### Volume per atom and net spin moment per atom in crystals of space group P4/mmm

For 8 crystals of space group P4/mmm I computed the volume per atom and net spin moment per atom using PBE as implemented in VASP. The values are collected below.

| crystal | volume per atom (Å³) | net moment per atom (μB) |
|---|---|---|
| Sc2Ga8Ni | 16.9 | 0.00 |
| Lu2MnIn8 | 23.9 | 0.00 |
| La2AlNiO6 | 11.2 | 0.02 |
| La2ScTiO6 | 13.0 | 0.05 |
| PrYH6 | 9.2 | 0.26 |
| CaRu2PbO6 | 12.4 | 0.37 |
| KGdIr2S6 | 20.5 | 0.65 |
| MnCrSe2 | 19.2 | 2.14 |

The largest volume per atom here belongs to Lu2MnIn8, at 23.9 Å³. At the other end is PrYH6, with 9.2 Å³. As far as I can tell, the net spin moment per atom and the volume per atom vary independently in this table. Averaged over the 3 crystals that contain oxygen, the volume per atom is 12.2 Å³. For the rest it is 17.9 Å³.